This table collects our PET-MAD-S 1.6+D3(BJ) results for the volume per atom and bulk modulus of 8 crystals of space group Cc. We run all calculations in UPET. The results say nothing about whether all of these crystals can be made. Some of them exist only on paper.

```
crystal	volume per atom (Å³)	bulk modulus (GPa)
Hg4Se3S	26.7	22.2
AlAuSeS	22.3	33.6
GaInSb2	31.4	46.3
MgAg2GeTeS3	23.7	47.6
Al3As2P	21.8	73.4
YGaInN3	14.5	144.2
TaNbP2	15.6	171.6
YAlGaN3	12.7	172.5
```

The bulk modulus tends to fall as the volume per atom rises: where the volume per atom is larger, the bulk modulus is mostly lower. The tendency does not hold for GaInSb2 and Hg4Se3S. Although GaInSb2 has the larger volume per atom of the two, 31.4 Å³ against 26.7 Å³, its bulk modulus of 46.3 GPa is higher than the 22.2 GPa of Hg4Se3S. We split the table into the 3 crystals that contain sulfur and the others. The mean bulk modulus is 34.5 GPa for the first group and 121.6 GPa for the second.